Table: mean nearest-neighbour distance and density for crystals of two elements

Runs with LDA in CP2K give the mean nearest-neighbour distance and density of 9 crystals of two elements shown below. Mean atomic masses come from the chemical formulas, not from the calculations.

| crystal | mean nearest-neighbour distance (Å) | mean atomic mass (u) | density (g/cm³) |
|---|---|---|---|
| MgO (P4_2/mnm) | 1.95 | 20.2 | 2.7 |
| VF2 (rutile) | 2.02 | 29.6 | 4.3 |
| TiSi2 (Cmcm) | 2.46 | 34.7 | 4.2 |
| Si7Sn (Pm) | 2.35 | 39.4 | 3.1 |
| MgSe2 (P6_3/mmc) | 2.50 | 60.7 | 4.1 |
| NiGe (R-3m) | 2.44 | 65.7 | 8.8 |
| LaN (P6_3/mmc) | 2.46 | 76.5 | 6.1 |
| Zn3Bi2 (Pn-3m) | 2.77 | 122.8 | 7.8 |
| InBi (zinc blende) | 2.88 | 161.9 | 7.3 |

Sorting by mean atomic mass roughly sorts by density too: the higher the mean atomic mass, the higher the density, on the whole. Exceptions exist, among them Si7Sn and VF2. The mean atomic mass of Si7Sn is higher (39.4 u versus 29.6 u), while its density is lower (3.1 g/cm³ versus 4.3 g/cm³).

Density is mean atomic mass over volume per atom. The atoms of Si7Sn are heavier than those of VF2, but they also take up more room, 20.976 Å³ against 11.555 Å³. That is why Si7Sn ends up less dense. The highest density belongs to NiGe (8.8 g/cm³), the lowest to MgO (2.7 g/cm³).